The table below lists the formation energy and volume per atom of 11 crystals that contain fluorine, which I calculated with SevenNet-0 in SevenNet.

| crystal | formation energy (eV/atom) | volume per atom (Å³) |
|---|---|---|
| Na4LiF5 (R-3m) | −2.73 | 12.00 |
| MgZnF4 (P-42_1m) | −2.90 | 11.77 |
| Rb2SnPbF6 (P4/mmm) | −2.45 | 22.27 |
| Ca2BeF6 (Immm) | −3.33 | 12.31 |
| BaZnF4 (R-3m) | −2.89 | 15.69 |
| BaAlGaO3F2 (P-62c) | −2.89 | 13.70 |
| ScH2F (P4/mmm) | −1.40 | 15.81 |
| Ti2BrNF2 (Pmmm) | −2.20 | 14.53 |
| BaZnAsF (P4/nmm) | −1.91 | 22.14 |
| BaCdAsF (P4/nmm) | −1.87 | 24.24 |
| SbO2F (P4_2/mmc) | −1.41 | 15.12 |

The volume per atom ranges from 11.77 Å³ for MgZnF4 up to 24.24 Å³ for BaCdAsF. If I compare two crystals from the table, the one with the higher formation energy more often than not has the larger volume per atom. I would point to SbO2F and Rb2SnPbF6 as a case that goes against this. Although SbO2F has the higher formation energy (−1.41 eV/atom, compared with −2.45 eV/atom), its volume per atom (15.12 Å³) is smaller than that of Rb2SnPbF6 (22.27 Å³). Likewise, ScH2F has a higher formation energy than BaCdAsF, at −1.40 eV/atom compared with −1.87 eV/atom, while its volume per atom, 15.81 Å³, is smaller than that of BaCdAsF, which is 24.24 Å³. The mean volume per atom is 18.94 Å³ for the 4 crystals that contain barium and 14.83 Å³ for all others.